## Calculated maximum lasting d-shell moment and quasiparticle mass enhancement for crystals that contain cobalt

This log entry collects the maximum lasting d-shell moment and quasiparticle mass enhancement of 11 crystals that contain cobalt, calculated at the PBEsol+DMFT level in w2dynamics. Relaxation of the structures was done separately, with PBEsol, ahead of these runs. The DMFT results are for the paramagnetic state at 600 K.

```
crystal            max. lasting moment of a d shell (μB)  mass enhancement
CoRh (Amm2)                                         0.84              1.90
CaCoNiGe2 (I-4m2)                                   0.35              1.44
TaNbCo4 (F-43m)                                     0.23              1.37
Co6CuPd (Pmm2)                                      0.90              2.30
FeCo5 (P-62m)                                       1.42              2.14
Fe5Co (P-62m)                                       0.40              1.58
TaAlCoPt (P4mm)                                     0.25              1.30
Co3Ni4Cu (P2/m)                                     1.13              2.63
TaAlCoRu (P4mm)                                     0.26              1.30
Co5Cu3 (R-3m)                                       1.04              2.59
Co3Mo (P6_3/mmc)                                    0.24              1.53
```

There is a general tendency for a larger maximum lasting d-shell moment to come with a larger quasiparticle mass enhancement. Compared with Co5Cu3, FeCo5 has a larger maximum lasting d-shell moment, 1.42 μB against 1.04 μB, and nevertheless a smaller quasiparticle mass enhancement, 2.14 against 2.59. The 3 crystals that contain copper have a mean quasiparticle mass enhancement of 2.51, against 1.57 for the rest.